## Crystals that contain zirconium: Young's modulus, volume per atom and elastic constant C44

Each row of the table is one of 6 crystals that contain zirconium. The columns give the Young's modulus, volume per atom and elastic constant C44 from PW91 calculations. SIESTA 5.4.2 was used for all of them.

```
crystal,structure,Young's modulus (GPa),volume per atom (Å³),C44 (GPa)
ZrN,rock salt,375.56,12.22,120.7
Ba2ZrHfO6,P4/mmm,243.36,14.97,91.9
PbZrO3,cubic perovskite,200.55,14.64,65.5
ZrCu,CsCl type,85.05,17.27,50.4
ZrAs,rock salt,157.43,20.65,35.0
ZrSi,rock salt,124.99,19.76,23.2
```

- The volume per atom is largest for ZrAs (20.65 Å³). It is smallest for ZrN (12.22 Å³).
- The volume per atom and the elastic constant C44 tend to move in opposite directions. A larger volume per atom mostly comes with a lower elastic constant C44.
- One exception is Ba2ZrHfO6 against PbZrO3. Ba2ZrHfO6 has the larger volume per atom (14.97 Å³ against 14.64 Å³). Yet its elastic constant C44 is higher: 91.9 GPa against 65.5 GPa.